**Data for films that contain chlorine: electron affinity, ionisation energy and minimum direct gap**

This table holds calculated electron affinity, ionisation energy and minimum direct gap for 8 films that contain chlorine. I ran the calculations in SIESTA 5.4.2 at the LDA level. I had relaxed the crystal structures with PBE before these calculations.

```
crystal              crystal structure                    film  electron affinity (eV)  ionisation energy (eV)  minimum direct gap (eV)
YClO(100)                       P4/nmm                   9.8 Å                   1.702                    6.05                      4.6
Sr3Ca2PbCl12(11-20)                  –  8 Å, Ca at the surface                   2.413                    6.10                      3.7
SrPbCl4(11-20)                       –  8 Å, Pb at the surface                   3.072                    6.31                      3.3
Sr3Ge2PbCl12(11-20)                  –  8 Å, Ge at the surface                   3.418                    6.44                      3.0
Rb2TeCl6(111)                    Fm-3m                  12.2 Å                   3.688                    6.28                      2.7
Sr3Hg2PbCl12(11-20)                  –  8 Å, Hg at the surface                   4.033                    6.46                      2.4
Cs3ClO(010)                       Pnma                   9.0 Å                   0.598                    2.11                      1.5
Y2ClF(11-20)                       R3m                   5.5 Å                   2.245                    2.41                      0.2
```

The electron affinity ranges from 0.598 eV for Cs3ClO(010) to 4.033 eV for Sr3Hg2PbCl12(11-20). In most pairs of crystals, the one with the higher ionisation energy also has the larger electron affinity. The tendency does not hold for YClO(100) and Y2ClF(11-20). The ionisation energy of YClO(100) is higher (6.05 eV against 2.41 eV), but its electron affinity (1.702 eV) is smaller than that of Y2ClF(11-20) (2.245 eV). For the crystals that contain lead, 4 in all, the electron affinity averages 3.234 eV, while the others average 2.058 eV.